The table lists the formation energy and mean nearest-neighbour distance of 9 crystals of space group P2/m, which we calculate with PET-OMat-S in UPET.

```
crystal	formation energy (eV/atom)	mean nearest-neighbour distance (Å)
HfTi2CrN4	-1.42	2.14
YScGaInN4	-0.80	2.23
YScIn2N4	-0.78	2.33
NiPdTe2Se2	-0.28	2.50
In2Au3Pd2Ge3	-0.14	2.71
Fe7Co6Ni	-0.04	2.46
RuMo7	0.06	2.70
ZnGaHgP2	0.11	2.55
NiCu2Ag	0.14	2.62
```

At 2.71 Å, the mean nearest-neighbour distance of In2Au3Pd2Ge3 exceeds that of every other crystal here, and at 2.14 Å, the mean nearest-neighbour distance of HfTi2CrN4 falls below all the rest. Where the formation energy is higher, the mean nearest-neighbour distance is usually larger too. ZnGaHgP2 and In2Au3Pd2Ge3 run against this tendency: ZnGaHgP2 has the higher formation energy of the two (0.11 eV/atom against -0.14 eV/atom), yet its mean nearest-neighbour distance, 2.55 Å, is smaller than that of In2Au3Pd2Ge3, 2.71 Å.